The table below lists the band gap and maximum atomic spin moment of 18 crystals of three elements, calculated with r2SCAN in VASP. These calculations start from structures that had already been relaxed with rev-vdW-DF2.

\begin{tabular}{lrrr}
\hline
crystal & structure & band gap (eV) & max. spin moment of an atom (μB) \\
\hline
Mn2PCl & P4mm & 0.296 & 3.891 \\
MnSbO3 & P4mm & 0.229 & 3.516 \\
CrGeTe3 & R-3 & 0.467 & 3.300 \\
TaCrTe4 & P2/m & 0.000 & 3.082 \\
CrSBr & Pmmn & 0.833 & 3.053 \\
MnPbCl6 & R3 & 1.250 & 3.035 \\
CrPSe3 & C2/m & 0.000 & 3.033 \\
MnSnN2 & P3m1 & 0.000 & 2.980 \\
MnGeO3 & R-3 & 0.646 & 2.825 \\
Fe2TeSe & P4mm & 0.000 & 2.534 \\
Ag2ReCl6 & R-3 & 1.349 & 2.449 \\
HfVTe4 & P2/m & 0.000 & 1.777 \\
Ni2BrCl3 & C2/m & 1.746 & 1.568 \\
VSn2S6 & P-3m1 & 0.000 & 1.384 \\
NiPS3 & C2/m & 1.341 & 1.330 \\
VMoO5 & P4/n & 0.362 & 0.933 \\
Cu2NCl & P-6m2 & 0.000 & 0.700 \\
Cr2TeSe & P4mm & 0.000 & 0.392 \\
\hline
\end{tabular}

There is no obvious connection between the maximum atomic spin moment and the band gap of these crystals. Averaged over the 5 crystals that contain chlorine, the band gap is 0.928 eV. The remaining crystals average 0.298 eV.